# Calculated band gap and ionisation energy across films that contain silver

Here we have 7 films that contain silver. Their band gap and ionisation energy were computed with LDA, using CP2K. For the structures, we relied on a prior relaxation with r2SCAN.

| crystal | crystal structure | film | band gap (eV) | ionisation energy (eV) |
|---|---|---|---|---|
| CsAgCl2(001) | Cmcm | 5.5 Å | 2.557 | 5.596 |
| InAgS2(010) | Pna2_1 | 8.2 Å | 1.166 | 6.014 |
| TlAgSe(010) | Pnma | 11.5 Å | 0.876 | 5.053 |
| CdAg2SiS4(100) | I-42m | 13.8 Å | 0.711 | 6.145 |
| GaAgO2(11-20) | R-3m | 9.0 Å | 0.642 | 5.669 |
| InAgSe2(11-20) | P3m1 | 6.4 Å | 0.626 | 5.460 |
| AgBr(110) | rock salt | 14.0 Å | 0.447 | 5.761 |

The band gap and the ionisation energy appear to vary independently across this table. The highest ionisation energy in the table belongs to CdAg2SiS4(100) (6.145 eV), the lowest to TlAgSe(010) (5.053 eV).